Density and mean nearest-neighbour distance in crystals of space group Cm that contain carbon

Using VASP and the PBEsol method, we computed the density and mean nearest-neighbour distance for 10 crystals of space group Cm that contain carbon, and the table gathers them in one place. One column is different in kind: the mean atomic mass is simply worked out from the formula of each crystal.

```json
[
  {"crystal": "Si8Ge5C3", "mean atomic mass (u)": 39, "density (g/cm³)": 3.861, "mean nearest-neighbour distance (Å)": 2.1156},
  {"crystal": "Si3C2", "mean atomic mass (u)": 22, "density (g/cm³)": 3.012, "mean nearest-neighbour distance (Å)": 1.8363},
  {"crystal": "Hf3Nb3C2N4", "mean atomic mass (u)": 75, "density (g/cm³)": 11.104, "mean nearest-neighbour distance (Å)": 2.2136},
  {"crystal": "Ta2NbW3C6", "mean atomic mass (u)": 90, "density (g/cm³)": 13.815, "mean nearest-neighbour distance (Å)": 2.2011},
  {"crystal": "Nb3WC2", "mean atomic mass (u)": 81, "density (g/cm³)": 10.066, "mean nearest-neighbour distance (Å)": 2.1460},
  {"crystal": "Si2GeC2", "mean atomic mass (u)": 31, "density (g/cm³)": 4.145, "mean nearest-neighbour distance (Å)": 1.9490},
  {"crystal": "Nb3AlC2N2", "mean atomic mass (u)": 45, "density (g/cm³)": 6.964, "mean nearest-neighbour distance (Å)": 2.1472},
  {"crystal": "Hf2Nb2Mo2C5", "mean atomic mass (u)": 72, "density (g/cm³)": 10.000, "mean nearest-neighbour distance (Å)": 2.1168},
  {"crystal": "Si5Sn2C", "mean atomic mass (u)": 49, "density (g/cm³)": 4.090, "mean nearest-neighbour distance (Å)": 2.1706},
  {"crystal": "Nb4VC2N3", "mean atomic mass (u)": 49, "density (g/cm³)": 7.829, "mean nearest-neighbour distance (Å)": 2.1214}
]
```

The largest mean nearest-neighbour distance belongs to Hf3Nb3C2N4 (2.2136 Å), while Si3C2 has the smallest (1.8363 Å). The mean atomic mass and the mean nearest-neighbour distance are broadly linked, in that crystals with a higher mean atomic mass mostly show a larger mean nearest-neighbour distance. One exception is Hf2Nb2Mo2C5. Its mean atomic mass of 72 u is higher than the 45 u of Nb3AlC2N2, but its mean nearest-neighbour distance, at 2.1168 Å, is smaller than that of Nb3AlC2N2, at 2.1472 Å.